### Calculated net spin moment per atom and formation energy for crystals of four elements

The following table gives calculated net spin moment per atom and formation energy for 17 crystals of four elements. The calculations used PBE and were carried out with VASP. Mean atomic masses are included for reference. They follow from the formula of each crystal.

| crystal | structure | net moment per atom (μB) | formation energy (eV/atom) | mean atomic mass (u) |
|---|---|---|---|---|
| MnFeCoPt | P4mm | 2.17 | -0.125 | 91.2 |
| Mn2Fe3Ni4Pt | P4mm | 1.82 | -0.055 | 70.7 |
| SrRu2PbO6 | Pmn2_1 | 0.35 | -1.392 | 59.3 |
| TiCoCuSb | I4_1/amd | 0.27 | -0.124 | 73.0 |
| Ga3Fe2Ni3Ge2 | Cmcm | 0.22 | -0.238 | 64.2 |
| Ta4MnZn3Al4 | Amm2 | 0.21 | -0.249 | 90.2 |
| Nb2VWO8 | Pmmm | 0.19 | -2.327 | 45.7 |
| Mn4AlGaB4 | C2/m | 0.17 | -0.399 | 36.0 |
| SrHfTi2O6 | R32 | 0.16 | -2.929 | 45.8 |
| V6Ga16Co6Rh | Fm-3m | 0.05 | -0.201 | 64.7 |
| Y2MnB2C2 | Ibam | 0.00 | -0.096 | 39.8 |
| Sr3Mn2As2P2 | C2/c | 0.00 | -0.777 | 64.9 |
| MnCrCd2Pt2 | Cm | 0.00 | 0.059 | 120.3 |
| Al5InFeAg3 | P3m1 | 0.00 | -0.004 | 62.9 |
| Lu3Mn2GePb2 | Cmcm | 0.00 | -0.253 | 140.2 |
| SrCoNi4As3 | Cmcm | 0.00 | -0.488 | 67.3 |
| Ta2FeWB3 | Cmcm | 0.00 | -0.641 | 90.6 |

Separating the 3 crystals that contain platinum from the others gives mean values of the net spin moment per atom of 1.33 μB and 0.12 μB, respectively. The values of the net spin moment per atom and of the mean atomic mass appear unrelated across these crystals.